## Calculated maximum instantaneous d-shell moment and maximum lasting d-shell moment for crystals of space group I4/mmm that contain platinum

For 9 crystals of space group I4/mmm that contain platinum I calculated the maximum instantaneous d-shell moment and maximum lasting d-shell moment with PBEsol+DMFT, using w2dynamics, and collected the results in the table below. Before these calculations, the structures had been relaxed with a different method, r2SCAN. DMFT describes the paramagnet at 600 K. Only the mean atomic mass is not a result of the calculations, since it is just the formula weight divided by the number of atoms.

| crystal | max. instantaneous moment of a d shell (μB) | mean atomic mass (u) | max. lasting moment of a d shell (μB) |
|---|---|---|---|
| PdPt2 | 0.772 | 165.53 | 0.086 |
| Pt2Rh | 1.302 | 164.36 | 0.259 |
| NbAl5Pt2 | 1.723 | 77.25 | 0.166 |
| Pt2Mo | 1.825 | 162.04 | 0.346 |
| VPt8 | 1.875 | 179.06 | 0.318 |
| Fe2CoPt5 | 2.980 | 143.25 | 2.824 |
| Fe2PdPt5 | 3.059 | 149.19 | 2.925 |
| MnCo5Pt2 | 3.760 | 92.47 | 3.603 |
| MnFe2Pt5 | 4.126 | 142.75 | 4.033 |

The largest maximum lasting d-shell moment in the table belongs to MnFe2Pt5 (4.033 μB). The smallest belongs to PdPt2 (0.086 μB). Looking down the columns, crystals with a larger maximum lasting d-shell moment usually also show a larger maximum instantaneous d-shell moment. Pt2Rh and NbAl5Pt2 go against the trend. The maximum lasting d-shell moment is larger for Pt2Rh (0.259 μB versus 0.166 μB), but the maximum instantaneous d-shell moment of Pt2Rh (1.302 μB) is smaller than that of NbAl5Pt2 (1.723 μB).